The volume per atom, elastic constant C11 and transverse speed of sound shown in the table for 18 crystals of space group I4/mcm are not measured but computed, using PBEsol as implemented in VASP. Mean atomic mass is included for comparison, but it comes from the formula and not from the calculations.

| crystal | mean atomic mass (u) | volume per atom (Å³) | C11 (GPa) | transverse speed of sound (km/s) |
|---|---|---|---|---|
| CuIr2 | 149 | 13.5 | 337.1 | 1.709 |
| In2Ir | 141 | 19.7 | 161.0 | 1.961 |
| InTlSe2 | 119 | 27.2 | 46.3 | 1.427 |
| SrTe2 | 114 | 33.5 | 60.9 | 1.932 |
| WAs2 | 111 | 16.5 | 302.9 | 2.702 |
| In2Rh | 111 | 19.5 | 138.4 | 2.117 |
| CsInSe2 | 101 | 32.4 | 35.8 | 1.479 |
| In2Co | 96 | 18.3 | 136.5 | 2.318 |
| InTlS2 | 96 | 24.8 | 52.5 | 1.539 |
| Zr2Fe | 79 | 18.0 | 185.7 | 2.083 |
| PdSi2 | 54 | 14.7 | 272.8 | 2.450 |
| Ni2B | 43 | 8.5 | 444.4 | 3.670 |
| Al2Cu | 39 | 14.5 | 182.5 | 3.109 |
| Cr2B | 38 | 9.1 | 553.8 | 5.356 |
| Al5Cu | 33 | 16.1 | 138.0 | 3.374 |
| KHCl2 | 28 | 23.1 | 30.4 | 2.070 |
| K3CdH5 | 26 | 18.2 | 27.9 | 2.258 |
| NaHF2 | 15 | 9.8 | 82.8 | 2.857 |

The two ends of the table in transverse speed of sound are Cr2B, with 5.356 km/s, and InTlSe2, with 1.427 km/s, the former having the highest transverse speed of sound and the latter the lowest transverse speed of sound. On the whole, the volume per atom and the transverse speed of sound move in opposite directions: where the volume per atom is larger, the transverse speed of sound is mostly lower, with some exceptions. Compare In2Co with CuIr2: In2Co has the larger volume per atom, 18.3 Å³ against 13.5 Å³, while its transverse speed of sound of 2.318 km/s is higher than the 1.709 km/s of CuIr2. If we separate out the 6 crystals that contain indium, their mean transverse speed of sound is 1.807 km/s, while the others average 2.797 km/s.